## Calculated maximum zone-centre phonon frequency without LO shift, volume per atom and Young's modulus of crystals that contain silicon

For this exercise we took 7 crystals that contain silicon and calculated their maximum zone-centre phonon frequency without LO shift, volume per atom and Young's modulus with SevenNet-0, using SevenNet. The results are in the table. We did not calculate the mean atomic mass. It came straight from the formula of each crystal.

```
crystal      structure  max. phonon at Γ, no LO shift (cm⁻¹)  volume per atom (Å³)  mean atomic mass (u)  Young's modulus (GPa)
Zr3Co3SiGe2        P-6                                 318.7                  15.4                  69.3                  135.0
Hf2TaNi2Si3         Cm                                 420.6                  14.8                  92.4                  135.2
CoCuW8Si2         P422                                 466.1                  14.5                 137.4                  179.2
In2SiO5           Pnma                                1033.6                  13.9                  42.2                  113.3
VW3Si5            Imm2                                 323.8                  13.7                  82.5                  120.4
Ru6Si2B          P-62m                                 530.5                  12.5                  74.8                   49.2
WSiC2             P3m1                                 813.5                  11.5                  59.0                   92.3
```

Next we compared the Young's modulus with the volume per atom. Crystals with a higher Young's modulus mostly had a larger volume per atom as well, though not in every case. The trend breaks for CoCuW8Si2 and Zr3Co3SiGe2. Although the Young's modulus of CoCuW8Si2 is higher (179.2 GPa, compared with 135.0 GPa for Zr3Co3SiGe2), the volume per atom of CoCuW8Si2 is smaller (14.5 Å³, compared with 15.4 Å³). The Young's modulus was highest for CoCuW8Si2 at 179.2 GPa and lowest for Ru6Si2B at 49.2 GPa.